A table of minimum direct gaps for crystals of space group C2/m

We calculated the minimum direct gaps of 15 crystals of space group C2/m with HSE06@PBE, using GPAW, and list them in the table. The calculations use crystal structures that had already been relaxed with another method, r2SCAN+D3(BJ). The mean atomic mass needs no calculation of the crystal, since it follows from the formula alone.

| crystal | minimum direct gap (eV) | mean atomic mass (u) |
|---|---|---|
| MgCdH4O4 | 4.7 | 20.5 |
| NbS2Cl2 | 2.3 | 45.6 |
| Zr3HfS8 | 2.0 | 59.1 |
| MoSeS | 1.9 | 69.0 |
| Zr2Hf3S10 | 2.0 | 69.2 |
| GeAs | 0.8 | 73.8 |
| Hf2SnS6 | 2.3 | 74.2 |
| GaSe | 2.2 | 74.3 |
| SnSeS | 1.8 | 76.6 |
| HfPtS4 | 1.7 | 83.6 |
| BiS2 | 1.9 | 91.0 |
| ZrHfSe4 | 1.2 | 97.6 |
| W2TeSe3 | 1.7 | 122.0 |
| TeI | 1.6 | 127.2 |
| BiBr | 1.1 | 144.4 |

The mean atomic mass and the minimum direct gap largely run against each other: a higher mean atomic mass usually comes with a smaller minimum direct gap. BiS2 and GeAs provide a counterexample. The mean atomic mass of BiS2 is higher (91.0 u against 73.8 u), but the minimum direct gap of BiS2 is larger (1.9 eV against 0.8 eV). Among these crystals, GeAs has the smallest minimum direct gap, 0.8 eV, and MgCdH4O4 the largest, 4.7 eV.